Volume per atom and density of crystals that contain oxygen

I ran PET-OMat-S calculations in UPET for 8 crystals that contain oxygen, and the table gives the resulting volume per atom and density. Unlike the other columns, the mean atomic mass came from the formula alone.

```
crystal           structure  volume per atom (Å³)  density (g/cm³)  mean atomic mass (u)
GaAgO2             P6_3/mmc                12.511            6.954                 52.40
FeBiSO2                P4mm                16.898            6.464                 65.78
InCuO2                 R-3m                14.241            6.132                 52.59
Ca2SnPbO6              I4/m                13.782            6.049                 50.21
LaFeO3                 P3m1                14.157            5.695                 48.55
CaZrO3     cubic perovskite                14.157            4.206                 35.86
TiGeO3                 P4mm                13.414            4.172                 33.70
YNbO4                  Imm2                22.497            3.024                 40.97
```

Of all the crystals in the table, GaAgO2 came out with the highest density, 6.954 g/cm³, while YNbO4 came out with the lowest density, 3.024 g/cm³. Crystals with a higher mean atomic mass mostly had a higher density as well. FeBiSO2 and GaAgO2 did not fit this. The mean atomic mass of FeBiSO2 was higher (65.78 u against 52.40 u), but its density was lower, 6.464 g/cm³ against 6.954 g/cm³. Density is the mean atomic mass over the volume per atom. For FeBiSO2 the volume per atom was 16.898 Å³, against 12.511 Å³ for GaAgO2, which was enough to make FeBiSO2 the less dense crystal even with its heavier atoms.